Computed band gaps across crystals that contain tellurium

Below are the band gaps for 11 crystals that contain tellurium, calculated with HSE06@PBE as implemented in GPAW. The geometries used here come from an earlier relaxation with rev-vdW-DF2. The mean atomic mass does not depend on the calculations at all, as it is fixed by the formula.

| crystal | band gap (eV) | mean atomic mass (u) |
|---|---|---|
| Mo4Te4SeS3 (Pm) | 0.997 | 89 |
| W3MoTe4Se4 (Pm) | 1.302 | 123 |
| Sb4Te5Se (C2/m) | 0.000 | 120 |
| Mo4Te2Se3S3 (Pm) | 1.160 | 81 |
| WMo3Te4S4 (Pm) | 1.022 | 93 |
| W4Te7Se (P3m1) | 1.028 | 142 |
| GaIn7TeSe7 (P3m1) | 0.634 | 97 |
| W2TeS3 (Pmn2_1) | 0.844 | 99 |
| GeSnTeS (R3m) | 0.523 | 88 |
| WMo3Te5S3 (Pm) | 1.167 | 100 |
| Mo4Te6SeS (Pm) | 1.029 | 105 |

W3MoTe4Se4 has the largest band gap in the table at 1.302 eV, while Sb4Te5Se has the smallest at 0.000 eV. There is no obvious connection between the band gap and the mean atomic mass across these crystals. W4Te7Se and Mo4Te6SeS are close in band gap (1.028 eV compared with 1.029 eV) while their mean atomic mass values, 142 u and 105 u, are well apart.